# Mean nearest-neighbour distance and minimum direct gap computed for crystals that contain aluminium

Calculated mean nearest-neighbour distance and minimum direct gap of 13 crystals that contain aluminium (PBEsol, GPAW).

| crystal | structure | mean nearest-neighbour distance (Å) | minimum direct gap (eV) |
|---|---|---|---|
| NaAlGe | half-Heusler | 2.736 | 0.2 |
| AlBAs2 | R3m | 2.180 | 0.5 |
| Al2In2SbP3 | Amm2 | 2.463 | 0.6 |
| NaAlHg2S4 | I-42m | 2.389 | 1.1 |
| Al2Os | I4/mmm | 2.605 | 1.2 |
| Al5AsP4 | Imm2 | 2.378 | 1.3 |
| AlIn2P3 | Imm2 | 2.424 | 1.3 |
| Al3GaS6 | Cm | 2.297 | 1.7 |
| LiAl2AgTe4 | I-4 | 2.654 | 1.8 |
| AlH3 | R-3c | 1.725 | 2.6 |
| AlSbO4 | P3_221 | 1.785 | 2.9 |
| AlB5N6 | P3m1 | 1.574 | 4.3 |
| LuAlO3 | R3c | 1.943 | 5.1 |

- Where the minimum direct gap is larger, the mean nearest-neighbour distance is mostly smaller.
- LiAl2AgTe4 is an exception: its minimum direct gap is larger than that of AlBAs2 (1.8 eV against 0.5 eV), yet its mean nearest-neighbour distance is larger (2.654 Å against 2.180 Å).
- At 2.736 Å, the mean nearest-neighbour distance of NaAlGe is the largest mean nearest-neighbour distance in the table. At 1.574 Å, that of AlB5N6 is the smallest mean nearest-neighbour distance.